### The density of states near the Fermi level and work function of films that contain nickel, calculated

Listed below are 20 films that contain nickel with their density of states near the Fermi level and work function. All values were calculated with LDA, using VASP. Relaxation of the structures was done first, with PBE.

| crystal | crystal structure | film | DOS within 0.2 eV of the Fermi level (states/eV per atom) | work function (eV) |
|---|---|---|---|---|
| Ni3Pt(111) | Cu3Au type | 8.4 Å | 1.905 | 5.6 |
| Ni2PdPt(100) | – | 9 Å, Pd at the surface | 1.776 | 5.5 |
| CoNiAs2(11-20) | P-3m1 | 7.2 Å | 0.641 | 5.2 |
| CoNiSi4(101) | P4/mmm | 12.4 Å | 0.270 | 5.1 |
| Co3Ni2Si10(100) | C2/m | 11.0 Å | 0.372 | 5.1 |
| CoNi2Si6(100) | I4/mmm | 7.6 Å | 0.271 | 5.1 |
| NiAs(10-10) | NiAs type | 9.5 Å | 0.700 | 5.1 |
| CoNiTe4(10-10) | P-3m1 | 13.3 Å | 0.610 | 5.1 |
| MnFe2CoNi2(001) | P2/m | 6.1 Å | 0.982 | 5.1 |
| NiPtGe2(010) | Pmc2_1 | 18.2 Å | 0.448 | 5.0 |
| Al2NiCu(110) | P4/mmm | 8.2 Å | 0.422 | 4.8 |
| NiCu5(100) | C2/m | 11.4 Å | 0.441 | 4.8 |
| Fe5Ni7Ru2(001) | – | 9 Å, Ru at the surface | 1.548 | 4.8 |
| Al4Ni3(001) | C2/m | 13.7 Å | 0.508 | 4.6 |
| FeNi(001) | – | 9 Å, Fe at the surface | 1.156 | 4.6 |
| NiPdSi2(010) | Pmc2_1 | 17.8 Å | 0.422 | 4.6 |
| VNiF(11-20) | R3m | 5.2 Å | 0.859 | 4.6 |
| TiAl2Ni(100) | I4/mmm | 4.3 Å | 1.157 | 4.4 |
| LiNi2Sn(110) | Heusler | 6.4 Å | 0.606 | 4.4 |
| BaNiCuAs2(100) | I-4m2 | 8.4 Å | 0.743 | 4.1 |

The lowest density of states near the Fermi level is that of CoNiSi4(101), 0.270 states/eV per atom. The highest is that of Ni3Pt(111), 1.905 states/eV per atom. The work function and the density of states near the Fermi level show no obvious connection here.